Using MACE with MACE-MPA-0, we calculated the maximum zone-centre phonon frequency without LO shift, minimum optical phonon frequency and density of 7 crystals of space group I4/mmm that contain oxygen, and the results are collected in the table.

```
crystal,"max. phonon at Γ, no LO shift (cm⁻¹)",min. optical phonon at Γ (cm⁻¹),density (g/cm³)
Lu2ZnO4,767.56,-171.39,9.46
Lu2MgO4,878.45,-134.51,9.01
Zn4Bi2O,382.42,-53.03,8.46
Sr3SeO2,341.09,-106.09,4.45
Ca2InPO2,418.95,-156.83,4.02
Mg4MnO5,516.41,123.65,3.81
Sc2SO2,578.08,-38.51,3.64
```

Values of density range from 3.64 g/cm³ for Sc2SO2 up to 9.46 g/cm³ for Lu2ZnO4. As a rule, though not always, the entries with a higher minimum optical phonon frequency show a lower density. Zn4Bi2O and Ca2InPO2 run against this tendency: Zn4Bi2O has the higher minimum optical phonon frequency of the two (-53.03 cm⁻¹ against -156.83 cm⁻¹), yet its density is higher (8.46 g/cm³ against 4.02 g/cm³). Phonon frequencies below zero in the table are imaginary frequencies. Their presence means the structure cannot be stable as it stands.